Each row is one of 9 crystals of two elements, and the columns give its maximum atomic spin moment and density as calculated with LDA using GPAW 26.7.0. Densities from LDA are usually slightly too high, because its volumes are slightly smaller than measured.

```
crystal             max. spin moment of an atom (μB)  density (g/cm³)
MnPt3 (Cu3Au type)                              3.45           18.800
MnPd3 (Cu3Au type)                              3.52           11.248
MnNi3 (Cu3Au type)                              2.68            9.292
Co2B (I4/mcm)                                   0.80            8.721
ScNi3 (Cu3Au type)                              0.00            7.838
Fe3Si (Cu3Au type)                              1.49            7.821
AlFe3 (Cu3Au type)                              1.99            7.252
Al2Co (P-3m1)                                   0.24            4.811
TiSi2 (fluorite)                                0.00            3.478
```

Where the density is higher, the maximum atomic spin moment is usually larger too. AlFe3 and Co2B break the rule: Co2B has a higher density (8.721 g/cm³ against 7.252 g/cm³) and still a smaller maximum atomic spin moment (0.80 μB against 1.99 μB). Compare ScNi3 and Fe3Si: the density is almost equal (7.838 g/cm³ against 7.821 g/cm³), while the maximum atomic spin moment is 0.00 μB against 1.49 μB.